### Crystals of four elements: effective electron mass and minimum direct gap

For 19 crystals of four elements we computed the effective electron mass and minimum direct gap at the PBEsol level in Quantum ESPRESSO 7.5. The results are given in the following table. The geometries come from an earlier relaxation with PBE. The mean atomic mass is not a calculated result. It follows directly from the formula.

```
crystal             mean atomic mass (u)  electron mass (mₑ)  minimum direct gap (eV)
Sr2TiSnO6 (I4/m)                    43.8                0.60                    2.866
BaLaGaO4 (I4mm)                     58.6                0.62                    3.165
Cd2GeSnO6 (R3)                      51.2                0.14                    0.529
Zn5CdSe3S3 (P3m1)                   64.4                0.11                    1.007
Zr2HfSiO8 (I-4)                     43.1                2.85                    4.121
MgZnCdSe3 (P3m1)                    73.2                0.09                    0.832
LaYAl2O6 (R32)                      37.8                1.28                    4.564
CsRbICl (P4mm)                      95.2                0.39                    3.975
Cs2Rb2BrCl3 (P4mm)                  77.9                0.35                    4.435
YSc2InN4 (I4/mmm)                   43.7                0.32                    0.653
CaZnAsI (Pmm2)                      76.8                0.22                    1.576
LaTi2AuO6 (P4/mmm)                  52.8                0.40                    1.625
Li2TaAsO6 (R3)                      36.6                0.90                    2.966
LaNbPb2O6 (C2/m)                    74.2                0.36                    1.977
KAgSnF6 (F-43m)                     42.2                0.51                    1.635
MgZn5Cd2S8 (P3m1)                   52.0                0.16                    1.467
BaCaTi2O6 (Amm2)                    36.9                0.78                    2.567
KScTi2O6 (Amm2)                     27.6                5.29                    3.106
Zn3Cd3Se5S (P3m1)                   80.0                0.07                    0.516
```

Looking at the effective electron mass, KScTi2O6 comes out on top with 5.29 mₑ, and Zn3Cd3Se5S comes last with 0.07 mₑ. On the whole, the minimum direct gap goes up with the effective electron mass: where the effective electron mass is larger, the minimum direct gap is mostly larger too. One exception is BaCaTi2O6 compared with Cs2Rb2BrCl3: BaCaTi2O6 has the larger effective electron mass of the two (0.78 mₑ against 0.35 mₑ), yet its minimum direct gap is smaller (2.567 eV against 4.435 eV). Among the 4 crystals that contain titanium, the mean effective electron mass comes to 1.77 mₑ. The other crystals reach a mean of 0.56 mₑ.

These results do not tell us which of the crystals can be made. Some of them exist only on paper.